### Distance to the site's neighbours, substitution energy and change in volume per atom of silicon-doped crystals

Below are calculated values of distance to the site's neighbours, substitution energy and change in volume per atom for 10 silicon-doped crystals. The calculations used MACE-MPA-0 in MACE.

```
crystal       crystal structure                                                             defect  mean distance to neighbours (Å)  substitution energy (eV)  change in volume (%)
Sc3InN4                  P4/mmm                                         Si-doped, cell of 32 atoms                             2.07                    -1.256                 -2.55
AlGaO3                      R-3                                         Si-doped, cell of 40 atoms                             1.86                    -1.129                 -1.23
AlGaIn4As2P4               C222                                         Si-doped, cell of 24 atoms                             2.56                     1.249                 -0.53
AlInP2                    P-4m2                                         Si-doped, cell of 32 atoms                             2.32                     1.270                 -0.38
GaAl3N4                      Pm                                         Si-doped, cell of 32 atoms                             1.79                     0.762                 -0.38
AlAs                  NiAs type                                         Si-doped, cell of 36 atoms                             2.61                     0.931                 -0.20
Al4SbAs2P                  Pmm2                                         Si-doped, cell of 32 atoms                             2.44                     1.768                  1.05
ScN                      I4/mmm  Si-doped, −3% biaxial strain in the (001) plane, cell of 32 atoms                             2.41                     7.255                  1.94
Ti3AlC2                P6_3/mmc                                         Si-doped, cell of 48 atoms                             2.35                     3.538                  1.99
AlBN2                       R3m                                         Si-doped, cell of 32 atoms                             2.03                     4.665                  5.53
```

- Where the change in volume per atom is larger, the substitution energy is mostly higher too.
- Si-doped GaAl3N4 has a larger change in volume per atom than Si-doped AlGaIn4As2P4, at -0.38 % against -0.53 %. Yet its substitution energy is lower, at 0.762 eV against 1.249 eV.
- The highest substitution energy here is 7.255 eV, for Si-doped ScN. The lowest is -1.256 eV, for Si-doped Sc3InN4.
- Averaged over the 3 crystals that contain gallium, the substitution energy is 0.294 eV. Averaged over all others, it is 2.596 eV.

Each defect is neutral. The pure elements serve as the source and sink of atoms in the energies.